**Surface energy, density of states near the Fermi level and mean nearest-neighbour distance calculated for films with (110) faces**

The following table contains surface energy, density of states near the Fermi level and mean nearest-neighbour distance for 11 films with (110) faces. The values were calculated with the unnamed code at the PBEsol level.

```
crystal,crystal structure,film,surface energy (J/m²),DOS within 0.2 eV of the Fermi level (states/eV per atom),mean nearest-neighbour distance (Å)
NaAuPb(110),Fmmm,7.3 Å,0.546,0.425,2.94
Li(110),bcc,4.9 Å,0.516,0.513,2.84
SrZn2Ag(110),P4/mmm,7.3 Å,0.483,0.567,2.79
Pt5Rh(110),P4/mmm,5.8 Å,2.339,1.785,2.69
Ta3WMo2(110),P4/mmm,4.5 Å,3.055,1.196,2.64
CoCuPt2(110),Pmmm,4.3 Å,1.962,1.134,2.53
MnCoSb4(110),P2/m,8.6 Å,0.884,0.618,2.47
AlNi(110),CsCl type,8.1 Å,1.800,0.494,2.43
MnFePdSi(110),F-43m,8.2 Å,1.907,0.722,2.43
Y4HfN5(110),I4/m,16.0 Å,1.847,0.183,2.27
V3GeN(110),Cmcm,11.5 Å,2.557,0.830,2.04
```

Crystals with a higher density of states near the Fermi level tend to have a higher surface energy as well. Against this trend, the surface energy of SrZn2Ag(110) (0.483 J/m²) is lower than that of Y4HfN5(110) (1.847 J/m²), even though the density of states near the Fermi level of SrZn2Ag(110) (0.567 states/eV per atom) is higher than that of Y4HfN5(110) (0.183 states/eV per atom). The surface energy ranges from 0.483 J/m² for SrZn2Ag(110) to 3.055 J/m² for Ta3WMo2(110).